Listed are 10 sheets that contain bismuth together with their electron affinity, minimum direct gap and ionisation energy. The values were calculated in VASP with HSE06. All structures used here were previously relaxed with PBE+D3(BJ).

\begin{tabular}{lrrrr}
\hline
crystal & form & electron affinity (eV) & minimum direct gap (eV) & ionisation energy (eV) \\
\hline
Bi2Se2S & single layer & 4.9 & 1.791 & 6.42 \\
Bi2TeSe2 & single layer & 4.6 & 1.735 & 5.93 \\
Bi2Sb2Te5Se & single layer & 4.3 & 1.378 & 5.41 \\
Bi2Sb2Te3Se3 & single layer & 4.4 & 1.349 & 5.52 \\
Bi2Se3 & turned 180°, Se over Se & 4.9 & 1.302 & 6.08 \\
Bi4Te3S3 & single layer & 4.9 & 1.253 & 5.82 \\
Bi2Te2Se & parallel, Te over Se & 4.5 & 0.870 & 5.29 \\
Bi3SbTe6 & 2 layers & 4.3 & 0.823 & 5.13 \\
Bi2Te3 & 3 layers & 4.4 & 0.764 & 5.14 \\
BiSb3Te5Se & 2 layers & 4.3 & 0.646 & 4.88 \\
\hline
\end{tabular}

- With 1.791 eV, Bi2Se2S shows the largest minimum direct gap of the set, while BiSb3Te5Se, with 0.646 eV, shows the smallest.
- Taken as a whole, the data suggest that a larger minimum direct gap is usually accompanied by a higher ionisation energy.
- The tendency does not hold for Bi2Sb2Te5Se and Bi2Se3. With a minimum direct gap of 1.378 eV, Bi2Sb2Te5Se exceeds Bi2Se3 (1.302 eV) in this respect, but its ionisation energy of 5.41 eV is lower than that of Bi2Se3, which is 6.08 eV.
- A mean minimum direct gap of 1.296 eV is found for the 7 entries that contain selenium, compared with 0.947 eV for the rest of the table.